### A table of crystals that contain oxygen with their band gaps

We calculated the band gaps for 14 crystals that contain oxygen with PW91 in SIESTA. The results are given in the table. The calculations started from structures that had been relaxed with PBEsol. Only the mean atomic mass was independent of the calculations, being fixed by the formula of each crystal.

\begin{tabular}{lrrr}
\hline
crystal & structure & mean atomic mass (u) & band gap (eV) \\
\hline
SrRu2PbO6 & Imm2 & 59.3 & 0.0 \\
Ba2ZrSnO6 & I4/m & 58.1 & 4.0 \\
LaYO3 & P2\_1/m & 55.2 & 4.0 \\
LaYO3 & P3m1 & 55.2 & 4.0 \\
GeSn3O8 & Pmm2 & 46.4 & 0.6 \\
InAgGe2O6 & R-3 & 46.4 & 1.1 \\
ScNbCd2O6 & P4/mmm & 45.9 & 0.0 \\
Y2GaInO6 & R3 & 45.8 & 3.4 \\
Zr2HfTiO8 & P-4m2 & 44.7 & 2.4 \\
Na4IrO4 & I4/m & 38.7 & 0.0 \\
Zr3SiO8 & P-4m2 & 35.8 & 1.7 \\
MnO2 & Fd-3m & 29.0 & 0.5 \\
V2O5 & Pmmn & 26.0 & 1.8 \\
MgBe2B2O6 & Pnnm & 14.5 & 6.2 \\
\hline
\end{tabular}

In this table, the band gap and the mean atomic mass showed no clear relation to each other. Taking only the 3 crystals that contain yttrium, we obtained a mean band gap of 3.8 eV, compared with 1.7 eV for all others.